# Band gaps of crystals of space group C2/c

For 14 crystals of space group C2/c, the band gaps listed here come from calculations with SCAN, carried out in VASP. The geometry of each crystal came from an earlier relaxation with PBE, a method other than the one used for the values here. The mean atomic mass does not come from the calculations at all but simply from the composition in the formula.

| crystal | band gap (eV) | mean atomic mass (u) |
|---|---|---|
| Ta3NbC4 | 0.0 | 85.5 |
| KCoS2 | 0.0 | 40.5 |
| Ag2PdP2O7 | 1.5 | 41.3 |
| Cu2PbO2 | 0.8 | 73.3 |
| KNiS2 | 0.0 | 40.5 |
| Cu2GeO2 | 1.4 | 46.3 |
| LaTaO4 | 4.5 | 64.0 |
| MgSiO3 | 5.1 | 20.1 |
| Li3Ni2SbO6 | 1.1 | 29.7 |
| Ga2Ge2O7 | 3.0 | 36.1 |
| ZrMo2O8 | 3.2 | 37.4 |
| Cd2P3Cl | 1.4 | 58.9 |
| LuTaO4 | 4.5 | 70.0 |
| KFeS2 | 1.2 | 39.8 |

Taken as a group, the 9 crystals that contain oxygen reach an average band gap of 2.8 eV, whereas the rest average 0.5 eV. Comparing the band gap with the mean atomic mass reveals no obvious pattern among these crystals.